## Calculated work function and density of states near the Fermi level for films that contain tin

All values in the following table come from PBE calculations in GPAW and give the work function and density of states near the Fermi level of 7 films that contain tin. The geometries were taken from an earlier relaxation with PBEsol.

```
crystal           crystal structure                     film  work function (eV)  DOS within 0.2 eV of the Fermi level (states/eV per atom)
Li2AgSn2(001)              I4_1/amd                   14.9 Å                3.82                                                        0.4
Si13Sn2C5(11-20)                  –   8 Å, Sn at the surface                3.96                                                        0.3
PdSn(001)                      Pnma                    6.3 Å                4.23                                                        0.5
TiSnSe(11-20)                  P3m1                    8.4 Å                4.35                                                        0.8
Nb3Si3SnAs2(100)                  –  10 Å, Sn at the surface                4.38                                                        0.5
CdAuSn2(10-10)                P-3m1                   11.7 Å                4.03                                                        0.4
TaCu4Ag2Sn(100)                   –   9 Å, Ta at the surface                4.65                                                        0.7
```

Of all the crystals in the table, TiSnSe(11-20) has the highest density of states near the Fermi level at 0.8 states/eV per atom, while Si13Sn2C5(11-20) has the lowest at 0.3 states/eV per atom. Sorting the table by density of states near the Fermi level shows the work function mostly rising with it, so crystals with a higher density of states near the Fermi level usually have a larger work function. The tendency does not hold for Li2AgSn2(001) and Si13Sn2C5(11-20). Although the density of states near the Fermi level of Li2AgSn2(001) is higher (0.4 states/eV per atom against 0.3 states/eV per atom), its work function is smaller than that of Si13Sn2C5(11-20) (3.82 eV against 3.96 eV).